**Table of defect formation energy and maximum shift of a host atom for point defects in crystals that contain oxygen**

The table lists 11 point defects in crystals that contain oxygen with their defect formation energy and maximum shift of a host atom. Every value comes from my PET-OMat-S calculations in UPET 0.3.1.

| crystal | crystal structure | defect | defect formation energy (eV) | max. shift of a host atom (Å) |
|---|---|---|---|---|
| Mg4ZnCdO6 | P-3m1 | Zn-on-Cd antisite, cell of 48 atoms | −0.6 | 0.10 |
| MgZnO2 | Pmn2_1 | Mg vacancy, +0.8% biaxial strain in the (001) plane, cell of 31 atoms | 8.0 | 0.36 |
| ScInO3 | R32 | Sc interstitial, cell of 41 atoms | 0.5 | 3.06 |
| Mg6ZnCdO8 | P4/mmm | Zn-on-Mg antisite (site 2 of 3), cell of 32 atoms | 2.8 | 0.04 |
| LaNbO4 | I4_1/a | Ar interstitial, cell of 25 atoms | 4.7 | 0.60 |
| LiPbIO | C2/m | I interstitial, cell of 25 atoms | 0.8 | 1.33 |
| ZrHfGe2O8 | I-4 | Hf-on-Ge antisite (site 2 of 2), cell of 24 atoms | −5.1 | 0.18 |
| HfTiO4 | P-42_1m | Hf vacancy, cell of 23 atoms | 15.9 | 0.52 |
| Rb2Zr3OF12 | R-3m | Rb interstitial, cell of 37 atoms | −0.4 | 0.84 |
| HfTi3O8 | P-4m2 | Hf-on-Ti antisite (site 2 of 2), cell of 48 atoms | −1.4 | 0.10 |
| YAlO3 | R32 | Y interstitial, cell of 41 atoms | 2.5 | 1.12 |

I can't find any clear relation between maximum shift of a host atom and defect formation energy in this table. If I take only the 3 crystals that contain magnesium, the maximum shift of a host atom averages 0.17 Å. The others average 0.97 Å. For the defect energies, atoms are exchanged with the pure elements, and the defects carry no charge.